VASP 6.6.1 calculations with PBE provided the Fermi velocity and volume per atom of the 13 crystals of space group Pmmm in the table.

| crystal | mean Fermi velocity (×10⁵ m/s) | volume per atom (Å³) |
|---|---|---|
| TaNbSiGe | 7.11 | 16.45 |
| Hf2SiGe | 4.80 | 18.36 |
| MnRu3 | 3.88 | 13.36 |
| CoCuPt2 | 3.38 | 13.70 |
| SrCoSO | 3.26 | 18.43 |
| TiFeNiPt | 3.14 | 13.21 |
| SrNiSO | 2.81 | 18.24 |
| Fe2PdRu | 2.75 | 13.19 |
| Co2NiPd | 2.62 | 12.15 |
| ZnNi2Re | 2.61 | 12.61 |
| AlCoNiPt | 2.24 | 12.70 |
| Ni2AuIr | 2.06 | 13.61 |
| Ni2CuIr | 2.00 | 12.17 |

Crystals with a higher Fermi velocity generally have a larger volume per atom as well. Contrary to this tendency, the volume per atom of MnRu3 (13.36 Å³) is smaller than that of SrNiSO (18.24 Å³), even though the Fermi velocity of MnRu3 (3.88 ×10⁵ m/s) is higher than that of SrNiSO (2.81 ×10⁵ m/s).